Here are calculated minimum direct gap, lattice parameter a and density for 6 crystals of space group P2_1/m that contain oxygen. The calculations were done with PBEsol in ABINIT.

| crystal | minimum direct gap (eV) | a (Å) | density (g/cm³) |
|---|---|---|---|
| SrSO3 | 4.338 | 4.3986 | 4.0 |
| PbSO3 | 3.250 | 4.4777 | 6.6 |
| GeSO3 | 3.164 | 4.5176 | 3.4 |
| BaSO3 | 4.298 | 4.6308 | 4.5 |
| CuBiO2 | 1.163 | 6.0331 | 8.0 |
| NaClO3 | 5.142 | 4.1974 | 2.5 |

The largest lattice parameter a in the table belongs to CuBiO2 (6.0331 Å), the smallest to NaClO3 (4.1974 Å). Crystals with a larger minimum direct gap mostly have a smaller lattice parameter a, though not in every case. One case against the trend: for BaSO3 the minimum direct gap is 4.298 eV and the lattice parameter a is 4.6308 Å, for PbSO3 the minimum direct gap is 3.250 eV and the lattice parameter a is 4.4777 Å. The larger minimum direct gap here comes with the larger lattice parameter a.